## Effective hole mass, band gap and effective electron mass of selected crystals that contain lutetium

The effective hole mass, band gap and effective electron mass of 6 crystals that contain lutetium were determined by LDA calculations in GPAW 26.7.0 and are presented below. The crystal structures were relaxed beforehand with r2SCAN. Values of the mean atomic mass follow from the formula of each crystal and are not calculation results.

```json
[
  {"crystal": "LaLuY2O6", "structure": "Pm", "hole mass (mₑ)": 1.072, "band gap (eV)": 3.843, "electron mass (mₑ)": 1.1, "mean atomic mass (u)": 58.8},
  {"crystal": "LuYSi2O7", "structure": "C2/c", "hole mass (mₑ)": 2.478, "band gap (eV)": 4.585, "electron mass (mₑ)": 0.5, "mean atomic mass (u)": 39.3},
  {"crystal": "LuAl2GaO6", "structure": "R3", "hole mass (mₑ)": 3.006, "band gap (eV)": 3.918, "electron mass (mₑ)": 0.4, "mean atomic mass (u)": 39.5},
  {"crystal": "LuAlGa2O6", "structure": "R3", "hole mass (mₑ)": 1.992, "band gap (eV)": 3.140, "electron mass (mₑ)": 0.3, "mean atomic mass (u)": 43.7},
  {"crystal": "LuAlGa2S6", "structure": "R3", "hole mass (mₑ)": 0.907, "band gap (eV)": 1.078, "electron mass (mₑ)": 0.2, "mean atomic mass (u)": 53.4},
  {"crystal": "LuAlGa2Se6", "structure": "R3", "hole mass (mₑ)": 0.762, "band gap (eV)": 0.358, "electron mass (mₑ)": 0.1, "mean atomic mass (u)": 81.5}
]
```

Among the crystals considered, LaLuY2O6 has the largest effective electron mass (1.1 mₑ), while LuAlGa2Se6 has the smallest (0.1 mₑ). With some exceptions, the crystals with a larger effective electron mass also show a larger band gap. This tendency is not without exceptions. Although LaLuY2O6 has the larger effective electron mass (1.1 mₑ against 0.5 mₑ for LuYSi2O7), its band gap of 3.843 eV is smaller than that of LuYSi2O7, 4.585 eV. Descending one group of the periodic table, as in LuAlGa2O6 0.3 mₑ, LuAlGa2S6 0.2 mₑ, LuAlGa2Se6 0.1 mₑ, the effective electron mass falls monotonically. Calculations at the LDA level generally yield band gaps that are smaller than the experimental values. The present calculations do not address whether each of these crystals can be prepared, and certain of them are purely hypothetical.